## A table of shear modulus, volume per atom and Debye temperature for crystals that contain magnesium

Using PET-OMat-S in UPET, we calculated the shear modulus, volume per atom and Debye temperature of 16 crystals that contain magnesium, and the results are listed below. Mean atomic mass needs no calculation of the crystal. It is fixed by the formula.

```json
[
  {"crystal": "MgMnBi (half-Heusler)", "mean atomic mass (u)": 96.07, "shear modulus (GPa)": 8.65, "volume per atom (Å³)": 23.95, "elastic Debye temperature (K)": 133},
  {"crystal": "MgMn3C (Pm-3m)", "mean atomic mass (u)": 40.23, "shear modulus (GPa)": 67.88, "volume per atom (Å³)": 11.78, "elastic Debye temperature (K)": 503},
  {"crystal": "MgAu2SiS4 (Pmn2_1)", "mean atomic mass (u)": 71.82, "shear modulus (GPa)": 8.10, "volume per atom (Å³)": 23.44, "elastic Debye temperature (K)": 145},
  {"crystal": "Mg7Cd (P-6m2)", "mean atomic mass (u)": 35.32, "shear modulus (GPa)": 19.80, "volume per atom (Å³)": 22.27, "elastic Debye temperature (K)": 322},
  {"crystal": "Mg2CdCuO4 (Pm)", "mean atomic mass (u)": 36.07, "shear modulus (GPa)": 24.21, "volume per atom (Å³)": 13.23, "elastic Debye temperature (K)": 329},
  {"crystal": "Mg4TeSe2S (Pm)", "mean atomic mass (u)": 51.85, "shear modulus (GPa)": 15.44, "volume per atom (Å³)": 27.58, "elastic Debye temperature (K)": 246},
  {"crystal": "MgMnPtO4 (Imma)", "mean atomic mass (u)": 48.33, "shear modulus (GPa)": 44.03, "volume per atom (Å³)": 12.04, "elastic Debye temperature (K)": 375},
  {"crystal": "MgCr4Ga (P4/nmm)", "mean atomic mass (u)": 50.34, "shear modulus (GPa)": 65.32, "volume per atom (Å³)": 13.54, "elastic Debye temperature (K)": 449},
  {"crystal": "Mg2Cd2Te3Se (C2)", "mean atomic mass (u)": 91.90, "shear modulus (GPa)": 13.01, "volume per atom (Å³)": 33.50, "elastic Debye temperature (K)": 175},
  {"crystal": "LiMgCo12P8 (P-6m2)", "mean atomic mass (u)": 44.83, "shear modulus (GPa)": 98.25, "volume per atom (Å³)": 11.28, "elastic Debye temperature (K)": 571},
  {"crystal": "Mg2Co3Ni3C2 (P4mm)", "mean atomic mass (u)": 42.55, "shear modulus (GPa)": 83.14, "volume per atom (Å³)": 10.86, "elastic Debye temperature (K)": 537},
  {"crystal": "Mg6Te5Se (C2/m)", "mean atomic mass (u)": 71.90, "shear modulus (GPa)": 32.55, "volume per atom (Å³)": 25.71, "elastic Debye temperature (K)": 296},
  {"crystal": "MgSiSbAs (P-4)", "mean atomic mass (u)": 62.27, "shear modulus (GPa)": 20.89, "volume per atom (Å³)": 27.20, "elastic Debye temperature (K)": 259},
  {"crystal": "Mg2Zn2TeSe3 (Fmm2)", "mean atomic mass (u)": 67.99, "shear modulus (GPa)": 19.79, "volume per atom (Å³)": 26.85, "elastic Debye temperature (K)": 241},
  {"crystal": "SrMgO2 (Pnma)", "mean atomic mass (u)": 35.98, "shear modulus (GPa)": 64.04, "volume per atom (Å³)": 13.64, "elastic Debye temperature (K)": 528},
  {"crystal": "Mg3Cu3SeS5 (P3m1)", "mean atomic mass (u)": 41.90, "shear modulus (GPa)": 12.95, "volume per atom (Å³)": 20.93, "elastic Debye temperature (K)": 241}
]
```

Of all entries, LiMgCo12P8 has the highest shear modulus at 98.25 GPa, and MgAu2SiS4 has the lowest shear modulus at 8.10 GPa. In most cases, the crystals with a higher shear modulus also show a higher Debye temperature. Exceptions exist. Take MgMnBi: its shear modulus, 8.65 GPa, is higher than that of MgAu2SiS4, 8.10 GPa. Yet its Debye temperature, 133 K, is lower than that of MgAu2SiS4, 145 K. The 3 crystals that contain sulfur have a mean shear modulus of 12.16 GPa. The rest average 43.20 GPa.